Listed here are 15 crystals of space group C2/m together with their density of states near the Fermi level, formation energy and mean nearest-neighbour distance, which were computed with r2SCAN using VASP.

```
crystal,DOS within 0.2 eV of the Fermi level (states/eV per atom),formation energy (eV/atom),mean nearest-neighbour distance (Å)
Nb5Ag3,0.80,0.33,2.631
Au3BiSe4,0.24,-0.11,2.621
Cu3AuSn4,0.30,-0.03,2.606
ZrTi2MoGe4,0.52,-0.37,2.588
Ni3Sn4,0.40,-0.18,2.586
Ti2W3Si4,0.50,-0.19,2.571
Al5Cu4Ag,0.20,-0.19,2.480
ZrTa3C4,0.28,-0.82,2.237
ZrHfW2C4,0.27,-0.56,2.218
Ta2CN,0.29,-0.90,2.195
Ti2Ta3C5,0.29,-0.92,2.186
HfW3N4,0.37,-0.61,2.185
Zr2Ti3N5,0.40,-1.93,2.139
Ti5CN4,0.35,-1.82,2.109
TiRuSb2O6,0.17,-1.50,1.996
```

- The formation energy and the mean nearest-neighbour distance tend to rise together: where the formation energy is higher, the mean nearest-neighbour distance is mostly larger too.
- HfW3N4 and Ta2CN go against this: HfW3N4 has the higher formation energy of the two (−0.61 eV/atom against −0.90 eV/atom), yet its mean nearest-neighbour distance is smaller (2.185 Å against 2.195 Å).
- At one end of the range stands Nb5Ag3, whose mean nearest-neighbour distance of 2.631 Å is the largest in the table, and at the other end TiRuSb2O6, with 1.996 Å.